Density and formation energy of crystals of space group I-4m2

We calculate the density and formation energy of 18 crystals of space group I-4m2 with MACE-MPA-0+D3(BJ) in MACE 0.3.16 and collect the values in the table below.

```
crystal     density (g/cm³)  formation energy (eV/atom)
RbScH4                2.375                     -0.2607
RbGaH4                2.658                     -0.2650
ZrSiO4                4.365                     -3.0116
AlGa4As5              4.948                     -0.3417
AlGa2N3               5.210                     -0.9316
Zn4CdSe5              5.337                     -0.6611
AlGa4N5               5.569                     -0.8089
NbSi2BiO8             5.700                     -2.4937
BaSrCu4O4             5.836                     -1.4366
HfSi2GeO8             5.962                     -2.7307
AlIn2N3               6.056                     -0.4882
ZrHfSe4               6.449                     -1.1870
Hf2TiSiO8             6.710                     -3.4117
HfGeSn2O8             6.789                     -1.9378
CdHg4S5               6.883                     -0.2990
ZrHfSiPbO8            6.979                     -2.7084
CdHg4Te5              7.300                     -0.1468
CdHg4Se5              7.353                     -0.2682
```

CdHg4Se5 has the highest density in the table, 7.353 g/cm³, and RbScH4 the lowest, 2.375 g/cm³. Across these crystals, the density does not follow the formation energy in any clear way.